# Calculated density and mean nearest-neighbour distance of crystals that contain platinum

For 10 crystals that contain platinum, the table gives the density and mean nearest-neighbour distance. The calculations used PBEsol as implemented in Quantum ESPRESSO. Mean atomic masses are taken from the formulas, not from the calculations.

| crystal | density (g/cm³) | mean atomic mass (u) | mean nearest-neighbour distance (Å) |
|---|---|---|---|
| PtGe3TeSe3 (P4/mmm) | 7.723 | 97 | 2.73 |
| CoNi2PtSi4 (Pm) | 8.056 | 60 | 2.29 |
| Al2CuPtRu2 (P4/mmm) | 10.754 | 86 | 2.56 |
| NbV2Pt (Ama2) | 11.071 | 97 | 2.50 |
| ZrHfAlPt (F-43m) | 11.643 | 123 | 2.83 |
| VNiPt (Imm2) | 13.345 | 102 | 2.57 |
| Hg2Pt (P4/mmm) | 15.190 | 199 | 2.78 |
| PtRu2 (P6_3/mmc) | 15.811 | 132 | 2.61 |
| Ta6AlPt (Pm-3) | 15.988 | 163 | 2.64 |
| AlPt3 (Cu3Au type) | 17.546 | 153 | 2.74 |

- The mean atomic mass tends to be higher in crystals whose mean nearest-neighbour distance is larger.
- An exception is ZrHfAlPt. Its mean nearest-neighbour distance is larger than that of Ta6AlPt (2.83 Å against 2.64 Å), but its mean atomic mass is lower: 123 u against 163 u.
- PtGe3TeSe3 and PtRu2 likewise depart from the trend. Of the two, PtGe3TeSe3 has the larger mean nearest-neighbour distance (2.73 Å and 2.61 Å). The mean atomic mass of PtGe3TeSe3 (97 u) is nonetheless lower than that of PtRu2 (132 u).
- Of all entries, ZrHfAlPt has the largest mean nearest-neighbour distance (2.83 Å). CoNi2PtSi4 has the smallest (2.29 Å).

These calculations do not show whether all of these crystals can be made. Some exist only on paper.